Calculated transverse speed of sound and elastic constant C13 for a set of crystals of space group R3

Here are the calculated transverse speed of sound and elastic constant C13 for 11 crystals of space group R3, obtained with SevenNet-0 in SevenNet.

```
crystal    transverse speed of sound (km/s)  C13 (GPa)
AlInO3                                 3.64       63.6
Mg2HfSiO6                              3.81       73.5
Al3BiO6                                3.65       75.3
Mg2HfGeO6                              3.47       79.1
Li2TaSbO6                              3.75       89.1
Ni3SeO6                                3.46       92.0
LaLuYAlO6                              2.96       94.1
Mg2HfSnO6                              3.54      101.3
Ni3SO6                                 3.50      106.3
Sc2FeRuO6                              3.14      112.5
Zr3Ge3N8                               2.54      139.5
```

There is a tendency for the transverse speed of sound to be lower in crystals whose elastic constant C13 is higher. Li2TaSbO6 and AlInO3 go against this. The elastic constant C13 of Li2TaSbO6 is higher (89.1 GPa against 63.6 GPa), but its transverse speed of sound is higher (3.75 km/s against 3.64 km/s).

The elastic constant C13 increases step by step along Mg2HfSiO6 73.5 GPa, Mg2HfGeO6 79.1 GPa, Mg2HfSnO6 101.3 GPa, where only one element moves down a group. Of the crystals in the table, Zr3Ge3N8 has the highest elastic constant C13, 139.5 GPa, and AlInO3 the lowest elastic constant C13, 63.6 GPa. Split the table by whether the crystals contain aluminium: the 3 that do average 77.7 GPa in elastic constant C13, the others 99.2 GPa. The calculations do not establish that all of these crystals can be made. A few of them exist only on paper.